Calculated maximum gap near the Fermi level and substitution energy of point defects in crystals that contain germanium

Below are the maximum gap near the Fermi level and substitution energy of 6 point defects in crystals that contain germanium. They were calculated, not measured. The method was r2SCAN, and the program was VASP.

| crystal | crystal structure | defect | max. gap near the Fermi level (eV) | substitution energy (eV) |
|---|---|---|---|---|
| BaGeB2O6 | R-3 | Ga-doped, cell of 70 atoms | 4.8 | 1.628 |
| SiGe3O8 | C2/m | Ga-doped, cell of 48 atoms | 3.1 | 4.360 |
| Si3Ge3N8 | R-3m | C-doped, cell of 28 atoms | 1.2 | 3.718 |
| Ag2GeS3 | Cmc2_1 | Sn-doped, cell of 36 atoms | 0.8 | −0.044 |
| CdCu2GeS4 | Pmn2_1 | As-doped, cell of 32 atoms | 0.7 | 1.552 |
| ZnCu2GeS4 | I-42m | In-doped, cell of 40 atoms | 0.5 | 1.521 |

Ga-doped SiGe3O8 has the highest substitution energy of the table, 4.360 eV. Sn-doped Ag2GeS3 has the lowest, −0.044 eV. In most pairs of crystals, the one with the higher substitution energy also has the larger maximum gap near the Fermi level. Compare Ga-doped SiGe3O8 with Ga-doped BaGeB2O6. Ga-doped SiGe3O8 has the higher substitution energy of the two, 4.360 eV against 1.628 eV. Its maximum gap near the Fermi level is still smaller, 3.1 eV against 4.8 eV. This pair is an exception. Taken together, the 3 crystals that contain sulfur average 1.010 eV in substitution energy. The remaining crystals average 3.235 eV.